The table lists the density of states near the Fermi level, surface energy and work function of 10 films that contain tantalum, calculated with PBE in VASP 6.6.1.

```
crystal        crystal structure    film  DOS within 0.2 eV of the Fermi level (states/eV per atom)  surface energy (J/m²)  work function (eV)
TaW2(001)                   Fmmm   6.8 Å                                                      0.924                    3.3                 4.9
TaVN(100)                 P4/nmm   4.6 Å                                                      0.820                    2.9                 3.9
TaW(110)               CsCl type  13.8 Å                                                      0.832                    2.9                 4.7
Ta3Co2Mo(110)               Fmm2   8.6 Å                                                      1.088                    2.8                 4.3
TaVP2(100)                  Imm2   6.5 Å                                                      0.835                    2.6                 4.8
TiTaB2(10-10)               R-3m   5.6 Å                                                      0.534                    2.3                 4.0
HfTaSi(010)                 Amm2   7.1 Å                                                      0.857                    2.0                 4.5
TiTaSi2(100)                Cmmm  10.7 Å                                                      0.656                    2.0                 4.1
TiTaSiGe(100)             Pmn2_1   7.0 Å                                                      0.787                    1.6                 4.3
TaNbC2(110)               P4/mmm   6.7 Å                                                      0.413                    1.5                 3.5
```

The work function is largest for TaW2(001) (4.9 eV) and smallest for TaNbC2(110) (3.5 eV). As a rule, a larger work function goes with a higher density of states near the Fermi level, though not in every case. Compare TaVP2(100) (work function 4.8 eV, density of states near the Fermi level 0.835 states/eV per atom) with Ta3Co2Mo(110) (work function 4.3 eV, density of states near the Fermi level 1.088 states/eV per atom). The work function is larger for TaVP2(100), but the density of states near the Fermi level is lower, contrary to the tendency.